This screening covered 9 films with (111) faces. Their mean nearest-neighbour distance, surface energy, density of states near the Fermi level and work function were computed with LDA in Quantum ESPRESSO and are collected in the table.

```
crystal     crystal structure    film  mean nearest-neighbour distance (Å)  surface energy (J/m²)  DOS within 0.2 eV of the Fermi level (states/eV per atom)  work function (eV)
Au(111)                   fcc   9.3 Å                                 2.85                    1.2                                                      0.301                 5.6
ZnPt3(111)         Cu3Au type   8.9 Å                                 2.68                    1.9                                                      0.887                 5.5
Ni(111)                   fcc   7.9 Å                                 2.40                    2.5                                                      1.733                 5.5
FeNi3(111)         Cu3Au type   8.0 Å                                 2.39                    2.6                                                      0.835                 5.5
Ag3Hg(111)         Cu3Au type   4.7 Å                                 2.84                    0.9                                                      0.399                 4.9
Al2Ru(111)       antifluorite  13.3 Å                                 2.45                    1.5                                                      0.391                 4.7
Al(111)                   fcc  11.6 Å                                 2.82                    1.0                                                      0.422                 4.3
In(111)                   fcc  10.7 Å                                 3.19                    0.4                                                      0.393                 4.0
Nb(111)                   bcc   6.6 Å                                 2.64                    2.7                                                      0.971                 3.9
```

At the two ends of the work function range stand Au(111), at the top with 5.6 eV, and Nb(111), at the bottom with 3.9 eV. We see no consistent pattern linking work function to mean nearest-neighbour distance among these crystals.